Data: mean nearest-neighbour distance and formation energy of 12 crystals of space group C2/m that contain molybdenum, each value calculated in MACE with MACE-MPA-0.

```
crystal     mean nearest-neighbour distance (Å)  formation energy (eV/atom)
ZrTi2MoSi4                               2.5165                      -0.551
Au4Mo                                    2.8400                       0.256
ZrTi2MoGe4                               2.5795                      -0.336
W2Mo3                                    2.7354                      -0.001
Ti4CrMoN6                                2.0785                      -1.304
W4Mo3                                    2.7382                       0.003
TiMo7                                    2.7244                      -0.094
WMo2N3                                   2.1684                      -0.327
VPt4Mo                                   2.7263                      -0.450
CoMo2S4                                  2.3383                      -0.617
ZrTi2MoC4                                2.1641                      -0.650
V3Ni8Mo                                  2.5199                      -0.191
```

Highest value of mean nearest-neighbour distance: Au4Mo, 2.8400 Å. Lowest value: Ti4CrMoN6, 2.0785 Å. Crystals with a larger mean nearest-neighbour distance mostly have a higher formation energy as well. Compare VPt4Mo with V3Ni8Mo: the mean nearest-neighbour distance is 2.7263 Å and 2.5199 Å, so VPt4Mo has the larger mean nearest-neighbour distance. The formation energy of VPt4Mo (-0.450 eV/atom) is nevertheless lower than that of V3Ni8Mo (-0.191 eV/atom).